**Crystals of space group Pm that contain silicon, calculated lattice parameter b and density**

The following table gives lattice parameter b and density for 13 crystals of space group Pm that contain silicon. These are calculated values, obtained with UPET at the PET-OMat-S level. The mean atomic mass is derived from the formula, not from the calculations.

| crystal | mean atomic mass (u) | b (Å) | density (g/cm³) |
|---|---|---|---|
| Zr3Si2GeN8 | 37 | 3.2142 | 4.29 |
| Ti3VSi4 | 38 | 3.6361 | 4.40 |
| Ti5NiPd2Si8 | 46 | 3.6808 | 5.24 |
| SiGeSn4N8 | 49 | 3.2978 | 5.37 |
| Ni5Pd2PtSi8 | 58 | 3.3969 | 7.23 |
| ZrHfTi2Si4 | 60 | 3.7061 | 6.12 |
| Zr3MoSi4 | 60 | 3.8378 | 5.96 |
| Nb3Ni3Si2GeSn | 70 | 3.5945 | 7.35 |
| Ti2Pt2Si3Ge | 80 | 3.2162 | 8.43 |
| Ni4Ir4Si5Ge3 | 85 | 3.4484 | 10.09 |
| ZrHf2IrSi4 | 94 | 3.8125 | 9.52 |
| CoPt3Si4 | 95 | 3.5654 | 10.92 |
| Pt3IrSi3Ge | 117 | 3.6626 | 12.57 |

The lattice parameter b ranges from 3.2142 Å for Zr3Si2GeN8 to 3.8378 Å for Zr3MoSi4. No clear trend links lattice parameter b with mean atomic mass across these crystals. Ti5NiPd2Si8 and Pt3IrSi3Ge are almost level on lattice parameter b, at 3.6808 Å and 3.6626 Å, yet the mean atomic mass is 46 u for the one and 117 u for the other. Averaged over the 6 crystals that contain germanium, the lattice parameter b is 3.4056 Å. For the others the mean is 3.6622 Å.